### Density and mean nearest-neighbour distance of crystals that contain nitrogen

For 19 crystals that contain nitrogen, we calculated the density and mean nearest-neighbour distance with PBE as implemented in Quantum ESPRESSO. The mean atomic mass in the table is not a result of the calculations. It follows directly from the chemical formula.

| crystal | density (g/cm³) | mean atomic mass (u) | mean nearest-neighbour distance (Å) |
|---|---|---|---|
| Tl12Br8NF (P4/m) | 6.89 | 142.0 | 2.9388 |
| Hf3InN4 (Pm-3m) | 12.03 | 88.3 | 2.3010 |
| ZrTaN2 (P4/mmm) | 10.95 | 75.0 | 2.2487 |
| HfNbN2 (I4_1/amd) | 11.04 | 74.9 | 2.2279 |
| GaIn4N5 (R3m) | 6.56 | 59.9 | 2.1125 |
| AlInAsN (R3m) | 5.33 | 57.7 | 2.1583 |
| TiMoN (I-4m2) | 7.25 | 52.6 | 2.0832 |
| AlIn2N3 (P-3m1) | 7.22 | 49.8 | 2.2209 |
| Sr3AlN3 (P6_3/m) | 4.04 | 47.4 | 2.1545 |
| AlGa7N8 (F-43m) | 5.60 | 39.2 | 1.9483 |
| MgSiGeSnN4 (P1) | 4.80 | 37.5 | 1.9042 |
| BaNa4N2 (I4_1/amd) | 2.73 | 36.8 | 2.4666 |
| ScGaN2 (P3m1) | 4.50 | 35.7 | 2.0057 |
| VN (WC type) | 6.27 | 32.5 | 2.0617 |
| Ti2CrN3 (I4/mmm) | 5.62 | 31.6 | 2.0489 |
| YScBN3 (P3m1) | 4.91 | 31.1 | 2.1490 |
| AlInN2O8 (C2) | 3.53 | 24.8 | 1.4739 |
| ScAl3N4 (Cc) | 3.27 | 22.7 | 1.9234 |
| B4AsPN2 (R3m) | 3.92 | 22.1 | 1.7097 |

The density is highest for Hf3InN4 and lowest for BaNa4N2. In most cases, the crystals with the higher mean atomic mass also have the higher density.

The tendency does not hold for Sr3AlN3 and Ti2CrN3. Although Sr3AlN3 has a higher mean atomic mass, 47.4 u compared with 31.6 u, its density of 4.04 g/cm³ is lower than the 5.62 g/cm³ of Ti2CrN3. The lower density of Sr3AlN3 relative to Ti2CrN3 arises despite its heavier atoms. It follows from the larger space each atom occupies. The volume per atom is 19.5 Å³ for Sr3AlN3, compared with 9.3 Å³ for Ti2CrN3. As density equals mean atomic mass over volume per atom, this explains the result. BaNa4N2 and YScBN3 likewise run against the tendency. With 36.8 u, BaNa4N2 has a higher mean atomic mass than YScBN3, which has 31.1 u. Nevertheless, the density of BaNa4N2 is lower: 2.73 g/cm³ versus 4.91 g/cm³. The comparison of BaNa4N2 and YScBN3 shows that atomic mass alone does not set the density. BaNa4N2 has the heavier atoms but also the larger volume per atom, at 22.4 Å³ against 10.5 Å³. Since density is mean atomic mass over volume per atom, the difference in volume decides the outcome.